## Computed distance to the site's neighbours, change in volume per atom and maximum gap near the Fermi level of some point defects in crystals that contain nitrogen

The table below lists the distance to the site's neighbours, change in volume per atom and maximum gap near the Fermi level of 16 point defects in crystals that contain nitrogen, as calculated with PBE in VASP 6.6.1.

| crystal | crystal structure | defect | mean distance to neighbours (Å) | change in volume (%) | max. gap near the Fermi level (eV) |
|---|---|---|---|---|---|
| KAuC2N2 | R-3 | Na-doped, cell of 36 atoms | 2.634 | -4.2 | 2.7 |
| Y6ScInN8 | C2/m | Zr-doped, cell of 32 atoms | 2.328 | -1.6 | 0.5 |
| Sr2NCl | R-3m | 14.3% O | 2.661 | -1.2 | 1.9 |
| Si2PbN4 | I-42d | In-doped, cell of 28 atoms | 2.122 | -0.6 | 0.9 |
| AlN | zinc blende | Ge-doped, cell of 54 atoms | 1.903 | 0.2 | 3.2 |
| Sc5In3N8 | Cm | Cd-doped, cell of 32 atoms | 2.400 | 0.4 | 1.1 |
| MgHfN2 | I-42d | In-doped, cell of 32 atoms | 2.177 | 0.4 | 2.4 |
| Zr3N2O3 | Cmc2_1 | 12.5% C | 2.233 | 0.6 | 1.8 |
| TaNbN2 | Imm2 | Zr-doped, cell of 36 atoms | 2.280 | 0.6 | 0.4 |
| RbScCdN2 | P-4m2 | Cs-doped, cell of 30 atoms | 3.255 | 1.0 | 0.4 |
| Al2B3N5 | Cm | 20% C | 1.566 | 1.7 | 1.4 |
| Si2Ge3SnN8 | Pm | 12.5% C | 1.972 | 1.9 | 0.9 |
| Sc2GaN3 | P-3m1 | Cd-doped, cell of 24 atoms | 2.320 | 3.1 | 0.8 |
| AlBN2 | Cm | 12.5% Cd | 2.195 | 4.1 | 2.4 |
| Mg4TiN4 | P-43m | 25% C | 2.237 | 4.2 | 1.1 |
| ScGaN2 | R-3m | 12.5% Si | 2.545 | 15.6 | 1.1 |

Ordering the crystals by maximum gap near the Fermi level does not bring any evident order to their change in volume per atom. Looking down the column for change in volume per atom, we find the largest value for ScGaN2 with 12.5% Si (15.6 %) and the smallest for Na-doped KAuC2N2 (-4.2 %).